For 19 films with (001) faces, the band gap, ionisation energy and electron affinity were calculated with HSE06 using VASP and are given below. Before the calculations, each crystal structure was relaxed with PBE.

| crystal | crystal structure | film | band gap (eV) | ionisation energy (eV) | electron affinity (eV) |
|---|---|---|---|---|---|
| HfSi2O6(001) | – | 8 Å, Hf at the surface | 2.148 | 3.593 | 1.4 |
| Ag2Se(001) | P2_12_12_1 | 15.4 Å | 0.353 | 5.601 | 5.2 |
| AgCl(001) | rock salt | 16.8 Å | 2.536 | 6.572 | 4.0 |
| Li2HIO(001) | Pnma | 9.9 Å | 4.729 | 6.487 | 1.8 |
| Si(001) | diamond | 9.6 Å, H-capped | 2.019 | 5.547 | 3.5 |
| CsCl(001) | rock salt | 7.1 Å | 5.718 | 6.709 | 1.0 |
| TiGe2O6(001) | C2 | 5.9 Å | 4.431 | 8.952 | 4.5 |
| ScN(001) | rock salt | 13.6 Å | 0.980 | 4.059 | 3.1 |
| Ge(001) | diamond | 17.3 Å, H-capped | 1.119 | 4.851 | 3.7 |
| PbF2(001) | Pnma | 11.5 Å | 5.670 | 7.468 | 1.8 |
| Ge5Se2O8(001) | – | 9 Å, Se at the surface | 2.326 | 7.066 | 4.7 |
| GeSnO4(001) | P2/c | 10.1 Å | 2.231 | 8.613 | 6.4 |
| AlPO4(001) | P2_1 | 4.5 Å | 7.311 | 9.597 | 2.3 |
| NaLuO2(001) | I4_1/amd | 7.5 Å | 4.052 | 5.401 | 1.3 |
| SnSe(001) | rock salt | 6.0 Å | 1.145 | 4.442 | 3.3 |
| Mg2ZnO3(001) | Immm | 9.1 Å | 2.756 | 5.449 | 2.7 |
| HfO2(001) | I4_1/amd | 13.2 Å | 5.043 | 6.928 | 1.9 |
| MgO(001) | rock salt | 6.4 Å | 4.803 | 6.343 | 1.5 |
| GaN(001) | rock salt | 8.5 Å | 1.285 | 5.279 | 4.0 |

The band gap spans from 0.353 eV for Ag2Se(001) to 7.311 eV for AlPO4(001). A larger band gap mostly goes with a higher ionisation energy. Compared with GeSnO4(001), MgO(001) has a larger band gap, 4.803 eV against 2.231 eV, and nevertheless a lower ionisation energy, 6.343 eV against 8.613 eV. Likewise, HfSi2O6(001) combines a larger band gap than Ag2Se(001) (2.148 eV vs. 0.353 eV) with a lower ionisation energy (3.593 eV vs. 5.601 eV). Averaged over the 3 crystals that contain selenium, the band gap is 1.275 eV. The remaining crystals average 3.552 eV.